## Calculated volume per atom and density for crystals that contain tin

The table lists volume per atom and density for 13 crystals that contain tin, calculated with HSE06 in the unnamed code. The mean atomic mass depends only on the formula of a crystal and is therefore not part of the calculated results.

| crystal | volume per atom (Å³) | density (g/cm³) | mean atomic mass (u) |
|---|---|---|---|
| TiSnO4 (P2_12_12_1) | 11.63 | 5.5 | 38.43 |
| SrSnO3 (R-3c) | 13.20 | 6.4 | 50.87 |
| BaSnO3 (cubic perovskite) | 14.00 | 7.2 | 60.81 |
| SnPb3O6 (R-3) | 14.29 | 9.7 | 83.63 |
| FeSn (CsCl type) | 14.54 | 10.0 | 87.28 |
| CuPd2Sn (P4/mmm) | 15.54 | 10.6 | 98.77 |
| Cu2AuPd6Sn3 (Pmmm) | 15.89 | 11.5 | 109.89 |
| AgPd2Sn (Heusler) | 16.72 | 10.9 | 109.86 |
| Ag5Sn (R32) | 18.59 | 9.8 | 109.68 |
| ZnCuAgSnS4 (I-4) | 21.68 | 4.6 | 60.47 |
| MgSn2As2 (R-3m) | 24.08 | 5.7 | 82.31 |
| SnPb6Se7 (R-3m) | 29.07 | 7.8 | 136.76 |
| Lu2SnTe (I-42d) | 40.19 | 6.2 | 149.06 |

Among these crystals, Lu2SnTe has the largest volume per atom, 40.19 Å³, and TiSnO4 has the smallest, 11.63 Å³. As a rule, though not without exceptions, the mean atomic mass is higher for crystals whose volume per atom is larger. The tendency does not hold for ZnCuAgSnS4 and FeSn. Although the volume per atom of ZnCuAgSnS4 is larger (21.68 Å³ compared with 14.54 Å³), its mean atomic mass of 60.47 u is lower than the 87.28 u of FeSn. Separating the table into crystals that contain oxygen and those that do not gives mean volumes per atom of 13.28 Å³ for the 4 in the first group and 21.81 Å³ for the rest.